### Point defects in crystals that contain aluminium, with calculated distance to the site's neighbours and substitution energy

The table below lists the distance to the site's neighbours and substitution energy of 12 point defects in crystals that contain aluminium, all calculated with PET-OMat-S in UPET.

```
crystal       crystal structure                      defect  mean distance to neighbours (Å)  substitution energy (eV)
LaAlO3                     Imma  Sn-doped, cell of 40 atoms                             2.04                       5.5
NbAlO4                     Pbcn  Sn-doped, cell of 48 atoms                             2.05                       4.1
SrAlGaS4                 P4/nbm  Hg-doped, cell of 28 atoms                             2.54                       4.0
ScAl2InS6                    R3  Ge-doped, cell of 40 atoms                             2.57                       2.4
AlGaIn2As2P2               Fmm2  Fe-doped, cell of 32 atoms                             2.37                       1.9
AlGa5As3P3                   Pm  Bi-doped, cell of 24 atoms                             2.65                       1.5
Al4SbAs3                  P-43m  Sn-doped, cell of 32 atoms                             2.60                       1.3
NbAl2Ru                   I-4m2  Ag-doped, cell of 32 atoms                             2.85                       1.3
AlGaO3                      R3c  In-doped, cell of 40 atoms                             2.16                       1.2
AlGa2InS6                    R3  Ge-doped, cell of 30 atoms                             2.57                       1.1
Y3Ti3Al2C2                 P4mm  Zn-doped, cell of 30 atoms                             3.15                       0.5
Al6Ag                      C2/m  Zn-doped, cell of 28 atoms                             2.85                       0.0
```

Taken as a whole, the entries with a higher substitution energy show a smaller distance to the site's neighbours in most cases. The trend does not hold for Ge-doped ScAl2InS6 and In-doped AlGaO3. Although the substitution energy of Ge-doped ScAl2InS6 is higher (2.4 eV compared with 1.2 eV), its distance to the site's neighbours of 2.57 Å is larger than the 2.16 Å of In-doped AlGaO3.

Each defect is neutral, and its energy is stated for atoms exchanged with the pure elements.